Here are the calculated minimum direct gaps for 13 crystals that contain tellurium, obtained with G0W0@PBE in VASP. Structure relaxation was done earlier, with rev-vdW-DF2. For completeness: the mean atomic mass is derived from the formula alone.

```
crystal     structure  mean atomic mass (u)  minimum direct gap (eV)
Ge3SnTeSe3         Pm                    88                    0.772
Zn2GeTe3         P3m1                    98                    1.640
Ge4Te3S            Pm                    88                    0.447
WTe2              R3m                   146                    1.511
WTe2         P6_3/mmc                   146                    1.316
Mo4Te5Se3          Pm                   105                    1.040
Mo2Te3Se         P3m1                   109                    1.103
SiAs2TeO8          Pm                    36                    3.321
AlInTeSe         P3m1                    87                    1.115
MoTe2        P6_3/mmc                   117                    1.287
LaTeCl         P6_3mc                   101                    4.106
Ge2BiSbTe5       P3m1                   124                    0.554
WMoTe2Se2        P3m1                   115                    1.530
```

Of the crystals in the table, LaTeCl has the largest minimum direct gap, 4.106 eV, and Ge4Te3S the smallest minimum direct gap, 0.447 eV. Across these crystals, the mean atomic mass says little about the minimum direct gap.